## Volume per atom and density of states near the Fermi level for a set of crystals of space group Cm

Below are the volume per atom and density of states near the Fermi level of 9 crystals of space group Cm. All values come from PBEsol calculations run in the unnamed plane-wave code.

| crystal | volume per atom (Å³) | DOS within 0.2 eV of the Fermi level (states/eV per atom) |
|---|---|---|
| GeSnPb3 | 36.094 | 0.23 |
| AlInBSb3 | 26.426 | 0.05 |
| LuZr | 24.608 | 1.21 |
| Ta5SbAs3 | 18.539 | 0.33 |
| Si4Ge3SnC2 | 17.389 | 0.07 |
| Si3GeC | 16.140 | 0.05 |
| AlGaIn2AsN3 | 15.362 | 0.12 |
| Co4SiGe3 | 12.546 | 0.52 |
| CrW2MoN4 | 9.573 | 0.60 |

We see no clear link between the density of states near the Fermi level and the volume per atom for these crystals. The volume per atom is largest for GeSnPb3 (36.094 Å³) and smallest for CrW2MoN4 (9.573 Å³).